**Crystals of space group Im-3m that contain cobalt: calculated density and volume per atom**

For 7 crystals of space group Im-3m that contain cobalt, the density and volume per atom were calculated with SevenNet-0. The program used was SevenNet 0.13.0. The table below shows the results. Unlike the other columns, the mean atomic mass is fixed by the formula and needs no calculation.

```
crystal    density (g/cm³)  volume per atom (Å³)  mean atomic mass (u)
Al4CoNi3              5.96                  11.9                 42.87
Nb4Co7Ge6             8.85                  13.5                 71.76
Zr4Co7Ge6             8.18                  14.5                 71.37
Al3FeCo4              6.53                  11.8                 46.57
Al4Co3Ni              6.07                  11.7                 42.93
Ti4Co7Ge6             7.70                  13.2                 61.16
Hf4Co7Ge6            10.77                  14.2                 91.90
```

Among these crystals, the volume per atom ranges from 11.7 Å³ for Al4Co3Ni to 14.5 Å³ for Zr4Co7Ge6. When the crystals are compared by volume per atom, those with a larger volume per atom mostly also have a higher mean atomic mass.

Compare Al4CoNi3 and Al3FeCo4. Al4CoNi3 has the larger volume per atom, 11.9 Å³ against 11.8 Å³. Its mean atomic mass, however, is lower: 42.87 u against 46.57 u. The 4 crystals that contain germanium have a mean volume per atom of 13.8 Å³. The mean for the other crystals is 11.8 Å³. Consider the series Ti4Co7Ge6 13.2 Å³, Zr4Co7Ge6 14.5 Å³, Hf4Co7Ge6 14.2 Å³. One element is replaced by the next one down the same group, but the volume per atom does not change in one direction only.